## The mean nearest-neighbour distance, density and formation energy of crystals that contain nickel

I ran PET-OMat-S calculations in UPET for 10 crystals that contain nickel, and the table collects the resulting mean nearest-neighbour distance, density and formation energy.

```
crystal            mean nearest-neighbour distance (Å)  density (g/cm³)  formation energy (eV/atom)
MnFeNi3Pd3 (Amm2)                               2.5862             9.60                      -0.110
LaNi2SiPb (I4mm)                                2.5295             8.45                      -0.474
FeNiGe2 (Pmc2_1)                                2.3530             8.03                      -0.167
CoNiRu2 (P3m1)                                  2.5261            10.59                       0.117
NiPd (I4_1/amd)                                 2.6270            10.39                       0.030
AlNi2Ge (Heusler)                               2.5147             7.36                      -0.373
Al4CoNi2Cu (Pmmm)                               2.4959             5.91                      -0.529
Ni3Sn2BiSb (Cm)                                 2.6196             9.26                      -0.141
FeNi3 (R-3m)                                    2.4930             8.77                      -0.014
V12FeCoNi2 (Fm-3)                               2.3843             6.94                      -0.170
```

CoNiRu2 has the highest formation energy here (0.117 eV/atom), while Al4CoNi2Cu sits at the other end with -0.529 eV/atom. I see a general tendency for the density to be higher when the formation energy is higher. It is a tendency, not a law. The tendency does not hold for V12FeCoNi2 compared with LaNi2SiPb. Although the formation energy of V12FeCoNi2 is higher (-0.170 eV/atom against -0.474 eV/atom), its density, 6.94 g/cm³, is lower than the 8.45 g/cm³ of LaNi2SiPb.